For 12 crystals that contain gallium, the table gives the Young's modulus and elastic constant C12. These values come from calculations with PET-MAD-S 1.6, carried out in UPET 0.3.1.

| crystal | Young's modulus (GPa) | C12 (GPa) |
|---|---|---|
| Al2Ga5N7 (R-3m) | 401.4 | 145 |
| Sc4GaN5 (I4/m) | 345.4 | 123 |
| Sc2GaN3 (P-3m1) | 309.2 | 136 |
| YGa4N5 (R-3m) | 283.5 | 164 |
| YScGa2N4 (R-3m) | 270.9 | 144 |
| Ba2VGaO6 (Fm-3m) | 260.3 | 122 |
| Al2Ga3InN6 (P3m1) | 251.3 | 120 |
| GaP (rock salt) | 138.3 | 55 |
| GaP (wurtzite) | 124.9 | 51 |
| ZrGa2Cu (P4/nmm) | 120.6 | 88 |
| Ga3SbAsP (P3m1) | 95.6 | 35 |
| GaIn2Sb2As (P3m1) | 63.9 | 30 |

The highest Young's modulus in the table belongs to Al2Ga5N7, at 401.4 GPa, and the lowest to GaIn2Sb2As, at 63.9 GPa. On the whole, crystals with a higher elastic constant C12 also have a higher Young's modulus, though the pattern is not without exceptions. The tendency does not always hold. For YGa4N5 the elastic constant C12 is 164 GPa, for Sc4GaN5 it is 123 GPa. The Young's modulus of YGa4N5 is 283.5 GPa, which is lower than the 345.4 GPa of Sc4GaN5. If we separate out the 6 crystals that contain nitrogen, their mean Young's modulus is 310.3 GPa, against 133.9 GPa for the rest.